Tabulated longitudinal speed of sound, shear modulus and transverse speed of sound of crystals of space group P2_1/m

The table below lists the longitudinal speed of sound, shear modulus and transverse speed of sound of 9 crystals of space group P2_1/m, calculated with PET-MAD-S 1.6 in UPET.

```
crystal,longitudinal speed of sound (km/s),shear modulus (GPa),transverse speed of sound (km/s)
SiGeSnN4,7.303,64.5,3.582
Ti2AlCu,5.898,51.3,3.175
Al2CuAu,4.300,40.6,2.200
SrSeO3,4.566,29.0,2.495
BaSeO3,4.106,26.2,2.284
Ba2Cd2BiAsF2,3.191,21.2,1.767
Ba2BrClF2,3.724,19.1,1.988
Ba2HI2F,3.040,15.6,1.732
Sb2Te2S,2.579,12.2,1.488
```

The table shows a tendency for the longitudinal speed of sound to be higher in crystals whose transverse speed of sound is higher. The comparison of BaSeO3 with Al2CuAu departs from the trend: the transverse speed of sound is 2.284 km/s for BaSeO3 and 2.200 km/s for Al2CuAu, but the longitudinal speed of sound is 4.106 km/s and 4.300 km/s, so BaSeO3 has the lower value. Among these crystals, SiGeSnN4 has the highest longitudinal speed of sound, at 7.303 km/s, and Sb2Te2S the lowest, at 2.579 km/s. A mean longitudinal speed of sound of 3.318 km/s is found for the 3 crystals that contain fluorine, compared with 4.792 km/s for the rest.